### Current results on Poisson's ratio, elastic constant C44 and Young's modulus for crystals of the Cu3Au type

In this round I calculated Poisson's ratio, elastic constant C44 and Young's modulus for 11 crystals of the Cu3Au type using UPET with PET-OMat-S, and I list the values here.

| crystal | Poisson's ratio | C44 (GPa) | Young's modulus (GPa) |
|---|---|---|---|
| YAu3 | 0.452 | 7.89 | 32.1 |
| InAg3 | 0.424 | 33.65 | 34.7 |
| Au3Pd | 0.424 | 34.53 | 65.4 |
| CeSn3 | 0.286 | 40.45 | 75.5 |
| Mg3Ni | 0.311 | 55.01 | 69.7 |
| Cu3Au | 0.366 | 60.42 | 113.5 |
| Zn3Ni | 0.362 | 65.26 | 92.1 |
| ZrZn3 | 0.321 | 67.78 | 99.4 |
| FeCo3 | 0.317 | 118.64 | 200.4 |
| Co3Pt | 0.168 | 139.60 | 234.7 |
| NbCo3 | 0.269 | 148.43 | 276.7 |

On the whole, a lower Poisson's ratio is mostly found in the crystals whose elastic constant C44 is higher. The trend does not hold for Zn3Ni and CeSn3. Although the elastic constant C44 of Zn3Ni is higher (65.26 GPa compared with 40.45 GPa), its Poisson's ratio of 0.362 is higher than the 0.286 of CeSn3. The mean Poisson's ratio differs between the two groups, at 0.251 for the 3 crystals that contain cobalt and 0.368 for all others. The Poisson's ratio ranges from 0.168 for Co3Pt to 0.452 for YAu3.